Calculated mean nearest-neighbour distance and density for crystals with the antifluorite structure

We calculated the mean nearest-neighbour distance and density for 8 crystals with the antifluorite structure, using BEEF-vdW in VASP, and collected the results in the table that follows. The mean atomic mass column is different from the others, since it comes straight from the formula rather than from any calculation.

\begin{tabular}{lrrr}
\hline
crystal & mean nearest-neighbour distance (Å) & mean atomic mass (u) & density (g/cm³) \\
\hline
Li2O & 2.00 & 10 & 2.00 \\
Ni2B & 2.11 & 43 & 7.33 \\
Mg2C & 2.37 & 20 & 2.47 \\
Al2Cu & 2.51 & 39 & 4.00 \\
Al2Ir & 2.56 & 82 & 7.95 \\
Zn2Si & 2.57 & 53 & 5.02 \\
Mg2Si & 2.75 & 26 & 1.99 \\
In2Rh & 2.79 & 111 & 8.26 \\
\hline
\end{tabular}

Of all the crystals here, the density is highest for In2Rh (8.26 g/cm³) and lowest for Mg2Si (1.99 g/cm³). The density and the mean atomic mass go the same way on the whole, in that the higher the one, the higher the other, as a rule rather than without fail. Compare Li2O with Mg2Si. The density is higher for Li2O (2.00 g/cm³ against 1.99 g/cm³), but the mean atomic mass of Li2O is lower (10 u against 26 u).